Computed values of band gap and formation energy for crystals that contain zirconium

The table lists the band gap and formation energy of 9 crystals that contain zirconium, calculated with vdW-DF in SIESTA 5.4.2.

\begin{tabular}{lrrr}
\hline
crystal & structure & band gap (eV) & formation energy (eV/atom) \\
\hline
Zr2Nb4C3N3 & P3m1 & 0.000 & -1.09 \\
ZrTa2CN2 & Cm & 0.000 & -1.12 \\
ZrHfN2 & P4/mmm & 0.000 & -1.92 \\
MgZrSeC & P3m1 & 1.089 & -0.38 \\
Ba2ZrTiO6 & P4/mmm & 1.731 & -3.58 \\
Ca2ZrTiO6 & Fm-3m & 2.413 & -3.41 \\
ZrHfSn2O8 & P222 & 2.460 & -2.54 \\
Zr3HfO8 & P-4m2 & 4.019 & -3.66 \\
Zr3HfO8 & P-42m & 4.053 & -3.63 \\
\hline
\end{tabular}

The table shows a tendency for the formation energy and the band gap to vary in opposite directions. Contrary to this tendency, the band gap of MgZrSeC (1.089 eV) is larger than that of ZrTa2CN2 (0.000 eV), even though the formation energy of MgZrSeC (-0.38 eV/atom) is higher than that of ZrTa2CN2 (-1.12 eV/atom). The formation energy of Ba2ZrTiO6 (-3.58 eV/atom) is close to that of Zr3HfO8 (P-42m) (-3.63 eV/atom). Their band gap, however, differs clearly, at 1.731 eV and 4.053 eV.